### Work function and mean nearest-neighbour distance for a set of films that contain gallium

This table gives the work function and mean nearest-neighbour distance for 16 films that contain gallium. The values come from calculations with PBEsol, done in GPAW.

| crystal | crystal structure | film | work function (eV) | mean nearest-neighbour distance (Å) |
|---|---|---|---|---|
| GaAlSb2(11-20) | R3m | 6.5 Å | 4.83 | 2.6510 |
| Ga3SbAs2(100) | I-4m2 | 6.2 Å | 4.78 | 2.4991 |
| GaPd2(001) | Pnma | 7.8 Å | 4.60 | 2.5142 |
| Al2Ga2PdGe(11-20) | R3m | 4.3 Å | 4.59 | 2.5308 |
| GaIn2Sb3(010) | Imm2 | 6.8 Å | 4.53 | 2.7327 |
| TaGa3(100) | I4/mmm | 5.7 Å | 4.53 | 2.6922 |
| Mn2GaB(010) | Pmn2_1 | 19.4 Å | 4.50 | 2.1056 |
| ZnAl2GaPd2(110) | – | 8 Å, Ga at the surface | 4.49 | 2.4887 |
| Ta2AlGa4Tl(100) | – | 8 Å, Tl at the surface | 4.42 | 2.7210 |
| Ga3Fe(001) | P4_2/mnm | 6.5 Å | 4.41 | 2.3808 |
| Ti2AlGa(110) | Pmmm | 9.2 Å | 4.37 | 2.7481 |
| HfTa2Ga2Si2Ge2(001) | – | 13 Å, Ga at the surface | 4.16 | 2.6278 |
| GaBi(110) | zinc blende | 11.2 Å | 4.07 | 2.7271 |
| CeGa2Pd2(100) | P4/nmm | 8.4 Å | 4.05 | 2.5981 |
| LiGaGe(11-20) | P6_3mc | 8.4 Å | 3.78 | 2.5621 |
| SrGaCu2(11-20) | R-3m | 8.4 Å | 3.61 | 2.5761 |

In this table, the mean nearest-neighbour distance and the work function show no clear relation.